Crystals that contain nickel and their computed elastic constant C12, maximum zone-centre phonon frequency without LO shift, elastic constant C44 and longitudinal speed of sound

We calculated elastic constant C12, maximum zone-centre phonon frequency without LO shift, elastic constant C44 and longitudinal speed of sound for 7 crystals that contain nickel. The method was SevenNet-0, and the program was SevenNet.

<table>
<tr><th>crystal</th><th>structure</th><th>C12 (GPa)</th><th>max. phonon at Γ, no LO shift (cm⁻¹)</th><th>C44 (GPa)</th><th>longitudinal speed of sound (km/s)</th></tr>
<tr><td>NiCuIr2</td><td>P-6m2</td><td>247.96</td><td>225</td><td>48.06</td><td>4.414</td></tr>
<tr><td>Fe2NiPt</td><td>P3m1</td><td>233.13</td><td>298</td><td>43.25</td><td>4.924</td></tr>
<tr><td>Al2NiRh</td><td>P4/mmm</td><td>171.75</td><td>372</td><td>54.31</td><td>5.690</td></tr>
<tr><td>Ni2IrSi6</td><td>P-3m1</td><td>159.51</td><td>353</td><td>10.20</td><td>5.263</td></tr>
<tr><td>NiRuSi4</td><td>R-3m</td><td>136.40</td><td>263</td><td>7.64</td><td>5.245</td></tr>
<tr><td>CoNi8</td><td>I4/mmm</td><td>123.91</td><td>284</td><td>113.66</td><td>6.066</td></tr>
<tr><td>NiAgIr2</td><td>P4mm</td><td>72.06</td><td>262</td><td>77.35</td><td>4.100</td></tr>
</table>

- The maximum zone-centre phonon frequency without LO shift ranges from 225 cm⁻¹ for NiCuIr2 to 372 cm⁻¹ for Al2NiRh.
- The longitudinal speed of sound and the maximum zone-centre phonon frequency without LO shift tend to rise together.
- CoNi8 and Ni2IrSi6 go against the tendency. The longitudinal speed of sound is higher for CoNi8, at 6.066 km/s against 5.263 km/s. Its maximum zone-centre phonon frequency without LO shift is still lower, at 284 cm⁻¹ against 353 cm⁻¹.
- Consider Ni2IrSi6 and NiRuSi4. Their longitudinal speed of sound is almost equal, at 5.263 km/s and 5.245 km/s. Their maximum zone-centre phonon frequency without LO shift is not, at 353 cm⁻¹ and 263 cm⁻¹.